**Computed net spin moment per atom, density of states near the Fermi level and degree of spin polarisation near the Fermi level, crystals of space group P4/mmm**

Calculated net spin moment per atom, density of states near the Fermi level and degree of spin polarisation near the Fermi level for 15 crystals of space group P4/mmm are tabulated here. Method: PBE, program: VASP. The crystal structures had been relaxed with PBEsol before these calculations.

| crystal | net moment per atom (μB) | DOS within 0.2 eV of the Fermi level (states/eV per atom) | degree of spin polarisation (%) |
|---|---|---|---|
| MnCoNi6 | 1.09 | 1.145 | 62.1 |
| Ca2VFeO6 | 0.25 | 0.266 | 47.2 |
| Ba2NbFeO6 | 0.39 | 0.261 | 44.7 |
| BaMnAu2 | 1.05 | 0.666 | 43.0 |
| TiCu2Pd | 0.34 | 1.353 | 32.7 |
| Fe2Mo2N | 0.22 | 0.916 | 27.9 |
| MnCo7 | 1.39 | 1.410 | 27.2 |
| Co5Si3Ge2 | 0.27 | 0.586 | 26.7 |
| Mn6AlCuC2 | 1.03 | 0.714 | 19.8 |
| Ti4Co5Ni | 0.09 | 1.149 | 19.5 |
| ZnCo2Sn | 0.11 | 0.591 | 17.8 |
| Mn6AlNiC2 | 0.99 | 0.869 | 10.5 |
| Ti4NiRh5 | 0.03 | 1.011 | 9.8 |
| Ti4NiCu5 | 0.29 | 0.900 | 8.1 |
| SrFeCO2 | 0.34 | 0.361 | 1.7 |

- Of all entries, MnCo7 has the highest density of states near the Fermi level at 1.410 states/eV per atom, while Ba2NbFeO6 has the lowest at 0.261 states/eV per atom.
- Knowing the net spin moment per atom of a crystal here says little about its density of states near the Fermi level.
- Of the entries, 3 contain oxygen. Their density of states near the Fermi level averages 0.296 states/eV per atom, that of the others 0.943 states/eV per atom.